This table summarises the change in volume per atom and distance to the site's neighbours of 10 tellurium-doped crystals. Each value comes from a PBEsol calculation run in VASP 6.6.1.

```
crystal,crystal structure,defect,change in volume (%),mean distance to neighbours (Å)
Al2O3,R-3c,"Te-doped, cell of 40 atoms",4.3,2.283
Al3In2Sb2As3,R3m,"Te-doped, cell of 30 atoms",0.6,2.815
SrTiO3,cubic perovskite,"Te-doped, cell of 35 atoms",4.0,2.101
SnPb2Se3,P-3m1,"Te-doped, cell of 24 atoms",1.6,3.141
Ga4SbAsP2,R3m,"Te-doped, cell of 32 atoms",2.5,2.684
Ta2Se8I,I422,"Te-doped, cell of 44 atoms",-1.7,2.993
Al4SbAs2P,R3m,"Te-doped, cell of 32 atoms",-0.3,2.691
MgCdS2,P3m1,"Te-doped, cell of 36 atoms",2.1,2.731
AlGa3In2Sb6,Pmm2,"Te-doped, cell of 24 atoms",1.4,2.805
ZnSb,Pbca,"Te-doped, cell of 32 atoms",0.4,2.826
```

As a rule, though not in every case, the distance to the site's neighbours is smaller where the change in volume per atom is larger. For Te-doped SnPb2Se3 and Te-doped Al4SbAs2P the pattern is reversed: Te-doped SnPb2Se3 has the larger change in volume per atom (1.6 % vs -0.3 %) but the larger distance to the site's neighbours (3.141 Å vs 2.691 Å). In terms of change in volume per atom, the extremes are Te-doped Al2O3 (4.3 %) and Te-doped Ta2Se8I (-1.7 %).